The table below gives the ionisation energy, maximum atomic spin moment and band gap of 8 sheets that contain manganese, calculated with PBEsol in VASP.

```
crystal	ionisation energy (eV)	max. spin moment of an atom (μB)	band gap (eV)
MnBi2Se4	5.14	4.233	0.56
MnNi2Cl6	6.03	4.406	0.53
MnBiSbTe4	4.49	4.131	0.36
MnGeP2S6	5.38	4.191	0.79
MnBiSbS4	5.21	4.227	0.57
MnBiSbSe4	4.89	4.207	0.33
MnCdCl4	6.27	4.430	1.87
MgMnBr4	5.93	4.392	1.60
```

On the whole, band gap and ionisation energy move in the same direction here. Crystals with a larger band gap mostly show a higher ionisation energy. The tendency does not hold everywhere. Take MnGeP2S6 and MnNi2Cl6: MnGeP2S6 has the larger band gap, 0.79 eV against 0.53 eV, but its ionisation energy of 5.38 eV is lower than the 6.03 eV of MnNi2Cl6. If we sort the table by band gap, MnCdCl4 comes out on top with 1.87 eV and MnBiSbSe4 at the bottom with 0.33 eV.